The table lists work function, density of states near the Fermi level and mean nearest-neighbour distance for 6 films with (001) faces, calculated with PBEsol in VASP.

\begin{tabular}{lrrrrr}
\hline
crystal & crystal structure & film & work function (eV) & DOS within 0.2 eV of the Fermi level (states/eV per atom) & mean nearest-neighbour distance (Å) \\
\hline
NiSi(001) & Pnma & 11.0 Å & 4.460 & 0.371 & 2.259 \\
LaSb(001) & rock salt & 19.4 Å & 3.959 & 0.122 & 3.195 \\
HfNi(001) & Cmcm & 6.0 Å & 3.993 & 1.029 & 2.537 \\
AlAu2(001) & I4/mmm & 4.4 Å & 4.834 & 0.430 & 2.735 \\
Pd(001) & fcc & 17.4 Å & 5.217 & 2.164 & 2.728 \\
PdAs2(001) & – & 9 Å, As at the surface & 4.910 & 0.452 & 2.438 \\
\hline
\end{tabular}

As a rule, though not without exceptions, a crystal with a higher density of states near the Fermi level also has a larger work function. HfNi(001) and AlAu2(001) run against this: HfNi(001) has the higher density of states near the Fermi level (1.029 states/eV per atom against 0.430 states/eV per atom), yet its work function is smaller, 3.993 eV against 4.834 eV. The density of states near the Fermi level ranges from 0.122 states/eV per atom for LaSb(001) to 2.164 states/eV per atom for Pd(001).